### Calculated outward shift of the neighbours, defect formation energy and maximum shift of a host atom for point defects in crystals that contain silver

Below are outward shift of the neighbours, defect formation energy and maximum shift of a host atom of 9 point defects in crystals that contain silver. All values were calculated with MACE-MPA-0 using MACE 0.3.16.

```
crystal     crystal structure                                      defect  mean outward shift of neighbours (Å)  defect formation energy (eV)  max. shift of a host atom (Å)
LiAg2               CdI2 type         Li-on-Ag antisite, cell of 27 atoms                                 -0.01                         -0.47                          0.028
AgAu                     R-3m         Ag-on-Au antisite, cell of 32 atoms                                  0.00                         -0.09                          0.005
InAg3              Cu3Au type         Ag-on-In antisite, cell of 32 atoms                                 -0.02                         -0.09                          0.024
Ga2Ag                  P4/mmm                Ag vacancy, cell of 23 atoms                                 -0.11                          0.11                          0.175
NaLiAg2O2                C2/c         Na-on-Li antisite, cell of 24 atoms                                  0.22                          0.54                          0.571
MgZnAg6                P4/mmm         Zn-on-Mg antisite, cell of 32 atoms                                 -0.02                          0.54                          0.029
Ni4CuAgSn2               R-3m                Cu vacancy, cell of 31 atoms                                  0.02                          0.87                          0.043
Mg4Ag3Au                Im-3m         Mg-on-Au antisite, cell of 64 atoms                                  0.11                          1.21                          0.113
Cu5Ag3O4                   Cm  O vacancy (next to 2 Cu), cell of 23 atoms                                 -0.29                          1.97                          0.462
```

Outward shift of the neighbours and maximum shift of a host atom look unrelated across these entries. Of all entries, the Na-on-Li antisite in NaLiAg2O2 reaches the largest outward shift of the neighbours (0.22 Å), while the O vacancy in Cu5Ag3O4 has the smallest (-0.29 Å). These are neutral defects, and their energies use the pure elements as the source and sink of atoms.